**Volume per atom, density and maximum zone-centre phonon frequency without LO shift in a set of crystals that contain aluminium**

The volume per atom, density and maximum zone-centre phonon frequency without LO shift tabulated here were calculated for 7 crystals that contain aluminium. The calculations used rev-vdW-DF2 and were run in CP2K. The mean atomic mass listed here requires no calculation beyond averaging the atomic masses in the formula.

```
crystal   structure  mean atomic mass (u)  volume per atom (Å³)  density (g/cm³)  max. phonon at Γ, no LO shift (cm⁻¹)
ScAlN2         R-3m                 24.99                 9.896             4.19                                682.51
Al2Ni     CdI2 type                 37.55                13.784             4.52                                348.37
Al2Ru          Fddd                 51.68                14.046             6.11                                457.49
SrAlGeH        P3m1                 47.06                19.725             3.96                               1208.30
Al2SbP        P-4m2                 51.67                25.137             3.41                                373.03
AlGaSbAs        R3m                 73.35                27.029             4.51                                345.13
AlGeTe3       P-31m                 96.48                30.706             5.22                                278.76
```

As a rule, though not without exceptions, the crystals with a higher mean atomic mass are also those with a larger volume per atom. One departure from the trend involves Al2Ru and SrAlGeH. The mean atomic mass is 51.68 u for Al2Ru and 47.06 u for SrAlGeH, whereas the volume per atom is 14.046 Å³ and 19.725 Å³ respectively, so the volume per atom of Al2Ru is smaller despite its higher mean atomic mass. Comparing Al2Ru with Al2SbP shows that similar mean atomic masses (51.68 u, 51.67 u) can coexist with quite different volumes per atom (14.046 Å³, 25.137 Å³).